For 9 films that contain iodine, the table gives the surface energy and mean nearest-neighbour distance as calculated with PET-OMat-S in UPET.

| crystal | crystal structure | film | surface energy (J/m²) | mean nearest-neighbour distance (Å) |
|---|---|---|---|---|
| Cs2SnI4Br2(110) | Imm2 | 20.6 Å | 0.023 | 3.0710 |
| Cs2ZrI6(111) | Fm-3m | 6.7 Å | 0.024 | 3.1343 |
| TlI(001) | rock salt | 7.1 Å | 0.044 | 3.3221 |
| CsTlICl(110) | P4mm | 7.0 Å | 0.057 | 3.1425 |
| RbKIBr(110) | P4/mmm | 14.1 Å | 0.082 | 3.5045 |
| KTlI2(110) | P4/mmm | 9.2 Å | 0.095 | 3.6482 |
| Cu2IN(100) | C2 | 9.3 Å | 0.241 | 1.9981 |
| LaI(11-20) | NiAs type | 4.0 Å | 0.492 | 3.3469 |
| Y3Si2I(11-20) | P-3m1 | 4.1 Å | 0.899 | 2.7622 |

We find no clear link between mean nearest-neighbour distance and surface energy in these data. With 3.3221 Å and 3.3469 Å, TlI(001) and LaI(11-20) hardly differ in mean nearest-neighbour distance. Their surface energies, 0.044 J/m² and 0.492 J/m², differ clearly. KTlI2(110) shows the largest mean nearest-neighbour distance in the table, at 3.6482 Å, while Cu2IN(100) has the smallest, at 1.9981 Å.